The mean nearest-neighbour distance and electron affinity shown below were computed for 15 films with (010) faces using r2SCAN+D3(BJ) in the unnamed plane-wave code.

| crystal | crystal structure | film | mean nearest-neighbour distance (Å) | electron affinity (eV) |
|---|---|---|---|---|
| YGaIn2N4(010) | Cm | 7.1 Å | 2.011 | 3.4 |
| SiGeO4(010) | Cmmm | 12.2 Å | 1.785 | 4.9 |
| Al2GaAsP2(010) | Imm2 | 5.9 Å | 2.357 | 5.0 |
| KNa2Cl3(010) | Immm | 14.8 Å | 2.823 | 0.9 |
| Ba3MoO6(010) | C2/m | 6.0 Å | 2.109 | 1.4 |
| BaSe2(010) | C2/c | 7.2 Å | 2.679 | 2.9 |
| Lu3InN4(010) | C2/m | 6.7 Å | 2.169 | 2.9 |
| GaIn2AsP2(010) | Cc | 12.3 Å | 2.426 | 4.0 |
| In5AsP3N(010) | Imm2 | 6.1 Å | 2.428 | 4.6 |
| AlGaInAs3(010) | Imm2 | 10.4 Å | 2.472 | 4.2 |
| NbAlO4(010) | Pbcn | 5.6 Å | 1.793 | 3.4 |
| Zn2SiO4(010) | Pbam | 9.4 Å | 1.823 | 3.1 |
| ScTaO4(010) | P2/c | 17.0 Å | 1.934 | 2.8 |
| YTaO4(010) | P2/c | 5.5 Å | 1.937 | 2.7 |
| Nb2O5(010) | Pmmn | 12.9 Å | 1.858 | 4.3 |

The largest electron affinity in the table belongs to Al2GaAsP2(010) (5.0 eV), and the smallest to KNa2Cl3(010) (0.9 eV). The electron affinity does not follow the mean nearest-neighbour distance in any recognizable way across these crystals. If we separate the 4 crystals that contain arsenic from the rest, their mean electron affinity is 4.5 eV, against 3.0 eV for the others.